# Crystals of space group P4/mmm: mean nearest-neighbour distance and Drude plasma energy

PBE calculations performed in VASP 6.6.1 provide the mean nearest-neighbour distance and Drude plasma energy of the 8 crystals of space group P4/mmm collected here. Of the quantities in the table, the mean atomic mass alone is fixed by the formula and is not a calculated result.

```
crystal  mean nearest-neighbour distance (Å)  mean atomic mass (u)  Drude plasma energy (eV)
Al5Cu                                  2.733                 33.08                    10.067
Fe2CoNi                                2.463                 57.33                     6.047
CoTc                                   2.572                 77.97                     7.039
Al2Ir                                  2.565                 82.06                     6.610
NiIr                                   2.602                125.46                     7.147
NiAu                                   2.663                127.83                     5.609
PdIr                                   2.746                149.32                     7.430
PtIr                                   2.767                193.65                     8.326
```

Drude plasma energy and mean nearest-neighbour distance are positively correlated in this set: crystals whose Drude plasma energy is higher mostly have a larger mean nearest-neighbour distance. One exception concerns CoTc and NiAu. The Drude plasma energy is higher for CoTc (7.039 eV) than for NiAu (5.609 eV), whereas the mean nearest-neighbour distance is smaller for CoTc (2.572 Å) than for NiAu (2.663 Å). The highest Drude plasma energy in the table belongs to Al5Cu (10.067 eV), the lowest Drude plasma energy to NiAu (5.609 eV).